## Minimum direct gap and surface energy in a set of films with (11-20) faces that contain nitrogen

The table lists 9 films with (11-20) faces that contain nitrogen with their minimum direct gap and surface energy. All values were calculated with PBE in the unnamed code.

```
crystal         crystal structure    film  minimum direct gap (eV)  surface energy (J/m²)
In2PN(11-20)                 P3m1   7.8 Å                      0.7                   0.37
GaInN2(11-20)                 R3m   6.8 Å                      1.0                   1.23
In4P3N(11-20)                 R3m   8.1 Å                      0.9                   0.45
Ga2AsN(11-20)                 R3m   7.3 Å                      0.6                   0.16
ScInN2(11-20)                P3m1   3.6 Å                      1.7                   1.25
InBPN(11-20)                 P3m1  10.1 Å                      0.3                   0.56
Al2PN(11-20)                 P3m1  15.7 Å                      0.5                   0.07
AlN(11-20)               P6_3/mmc   5.0 Å                      2.0                   2.01
Al2InN3(11-20)               P3m1   8.1 Å                      1.0                   1.50
```

On the whole, a crystal with a higher surface energy also has a larger minimum direct gap. This is a tendency, not a law. InBPN(11-20) and In2PN(11-20) break the pattern. With 0.56 J/m² against 0.37 J/m², InBPN(11-20) has the higher surface energy. Its minimum direct gap of 0.3 eV is smaller than the 0.7 eV of In2PN(11-20). AlN(11-20) has the largest minimum direct gap in the table, at 2.0 eV. InBPN(11-20) has the smallest minimum direct gap, at 0.3 eV.